Listed below are the mean nearest-neighbour distance and surface energy of 8 films that contain carbon, as calculated with SevenNet-0 using SevenNet.

```
crystal       crystal structure    film  mean nearest-neighbour distance (Å)  surface energy (J/m²)
LaCN2Cl(010)             P2_1/m   6.0 Å                               1.7899                    0.5
Si2GeC(100)              Pmn2_1   4.9 Å                               1.9984                    0.8
Al2CS(11-20)                R3m   3.5 Å                               2.0010                    0.6
V2AsC(11-20)           P6_3/mmc   4.6 Å                               2.1170                    2.0
Nb2CN(100)                 Imm2   4.5 Å                               2.1257                    2.0
MoC(10-10)            NiAs type  12.6 Å                               2.1627                    2.1
ZrHfCN(010)              P2_1/m   4.9 Å                               2.2257                    2.8
HfC(001)              rock salt  11.6 Å                               2.2714                    1.7
```

The highest surface energy in the table is found for ZrHfCN(010), at 2.8 J/m², and the lowest for LaCN2Cl(010), at 0.5 J/m². The surface energies and mean nearest-neighbour distances in the table are broadly correlated: crystals with a higher surface energy mostly show a larger mean nearest-neighbour distance. One deviation from the trend is found when MoC(10-10) is compared with HfC(001): with a higher surface energy (2.1 J/m² against 1.7 J/m²), MoC(10-10) nevertheless has a mean nearest-neighbour distance that is smaller (2.1627 Å against 2.2714 Å).